For 10 point defects in crystals that contain rhenium, the change in volume per atom, density of states near the Fermi level and distance to the site's neighbours were calculated with PBEsol using Quantum ESPRESSO 7.5. The results are collected in the following table.

| crystal | crystal structure | defect | change in volume (%) | DOS within 0.4 eV of the Fermi level (states/eV per atom) | mean distance to neighbours (Å) |
|---|---|---|---|---|---|
| Re | hcp | Mo-doped, cell of 36 atoms | 0.18 | 0.847 | 2.7575 |
| RuRe2B2 | P4/mbm | 25% W | 0.84 | 0.542 | 2.6414 |
| HfReSi | P-62m | 16.7% Ga | 0.72 | 0.410 | 2.6965 |
| CsGaRe2O6 | P4/mmm | Sb-doped, cell of 30 atoms | 4.70 | 0.389 | 2.2246 |
| Ti2ReB2 | P4/mbm | 12.5% F | 1.91 | 0.374 | 2.1099 |
| Sr2VReO6 | Fm-3m | 16.7% N | −0.13 | 0.342 | 1.8536 |
| Re2C | P6_3/mmc | S-doped, cell of 24 atoms | 2.68 | 0.275 | 2.2554 |
| ReB2 | P6_3/mmc | 25% Mo | 0.87 | 0.266 | 2.2943 |
| ReO3 | P6_322 | 25% Nb, +1.5% biaxial strain in the (0001) plane | 1.84 | 0.247 | 1.9715 |
| ReWO6 | P4/mmm | Nb-doped, cell of 32 atoms | 1.52 | 0.147 | 1.9527 |

Crystals with a larger distance to the site's neighbours tend to have a higher density of states near the Fermi level as well, although the relation is not strict. The tendency does not hold for ReB2 with 25% Mo and Ti2ReB2 with 12.5% F: with 2.2943 Å the distance to the site's neighbours of ReB2 with 25% Mo is larger than the 2.1099 Å of Ti2ReB2 with 12.5% F, while the density of states near the Fermi level of ReB2 with 25% Mo, 0.266 states/eV per atom, is lower than that of Ti2ReB2 with 12.5% F, 0.374 states/eV per atom. The comparison of ReO3 with 25% Nb with Sr2VReO6 with 16.7% N gives a further counterexample. Here ReO3 with 25% Nb has the larger distance to the site's neighbours (1.9715 Å versus 1.8536 Å), and its density of states near the Fermi level, at 0.247 states/eV per atom, is nevertheless lower than the value of 0.342 states/eV per atom for Sr2VReO6 with 16.7% N. Of the crystals in the table, Mo-doped Re has the highest density of states near the Fermi level at 0.847 states/eV per atom, and Nb-doped ReWO6 the lowest at 0.147 states/eV per atom. Among the crystals in the table, 4 contain oxygen. Their mean density of states near the Fermi level is 0.281 states/eV per atom, while that of the rest is 0.452 states/eV per atom.